Computed defect formation energy and gap between filled and empty levels, point defects in crystals that contain iodine

This table collects defect formation energy and gap between filled and empty levels for 7 point defects in crystals that contain iodine, all obtained from PBE+D3(BJ) calculations in GPAW.

| crystal | crystal structure | defect | defect formation energy (eV) | gap between filled and empty levels (eV) |
|---|---|---|---|---|
| Sb4Se3SI4 | Pm | Sb vacancy (site 2 of 4), cell of 23 atoms | 2.62 | 0.00 |
| Sb2SeSI2 | Pmn2_1 | S interstitial, cell of 25 atoms | 1.12 | 1.01 |
| SnPb2I4Br2 | P3m1 | I-on-Br antisite (next to 3 Sn), cell of 36 atoms | 0.26 | 2.01 |
| NbSbI4Cl4 | Imm2 | Nb-on-I antisite (1-fold site), cell of 30 atoms | 1.55 | 0.21 |
| PbI2 | P6_3mc | I vacancy (site 3 of 4), cell of 35 atoms | 1.34 | 0.05 |
| Sb4S4I3Br | Pm | S vacancy (site 3 of 4), cell of 23 atoms | 1.68 | 1.43 |
| MgI2 | CdI2 type | Mg-on-I antisite, cell of 27 atoms | 8.59 | 0.00 |

The defect formation energy ranges from 0.26 eV for the I-on-Br antisite in SnPb2I4Br2 to 8.59 eV for the Mg-on-I antisite in MgI2. Sorting by defect formation energy shows a tendency: a higher defect formation energy is usually paired with a smaller gap between filled and empty levels. Compare the S vacancy in Sb4S4I3Br and the I vacancy in PbI2. The defect formation energy is 1.68 eV for the S vacancy in Sb4S4I3Br and 1.34 eV for the I vacancy in PbI2, and the gap between filled and empty levels is 1.43 eV for the S vacancy in Sb4S4I3Br and 0.05 eV for the I vacancy in PbI2. The crystal with the higher defect formation energy thus has the larger gap between filled and empty levels, against the tendency. Defect energies are for neutral defects, with atoms exchanged with the pure elements.